Using r2SCAN as implemented in the unnamed code, we obtain the maximum atomic spin moment, distance to the site's neighbours and gap between filled and empty levels of 7 point defects in crystals that contain oxygen, shown in the table.

| crystal | crystal structure | defect | max. spin moment of an atom (μB) | mean distance to neighbours (Å) | gap between filled and empty levels (eV) |
|---|---|---|---|---|---|
| In2Si2O7 | C2/m | Hg-doped, cell of 33 atoms | 0.2 | 2.32 | 0.32 |
| LaAlO3 | R-3c | 25% Pb | 0.2 | 2.28 | 0.09 |
| Zn3CdO4 | Pm | Ag-doped, −1.5% biaxial strain in the (001) plane, cell of 32 atoms | 0.3 | 2.19 | 0.21 |
| CaAl2O4 | P2_1/m | 3.12% P | 0.4 | 2.23 | 1.42 |
| WO3 | P6/mmm | 16.7% Pt | 0.5 | 1.92 | 0.00 |
| SrTiO3 | I4/mcm | N-doped, cell of 40 atoms | 0.5 | 1.96 | 0.00 |
| TiO2 | Pnnm | N-doped, −1.5% biaxial strain in the (100) plane, cell of 48 atoms | 0.6 | 2.01 | 1.33 |

The data show a broad trend in which the maximum atomic spin moment is smaller where the distance to the site's neighbours is larger. N-doped TiO2 departs from this trend: its distance to the site's neighbours is larger than that of WO3 with 16.7% Pt (2.01 Å against 1.92 Å), yet its maximum atomic spin moment is larger (0.6 μB against 0.5 μB).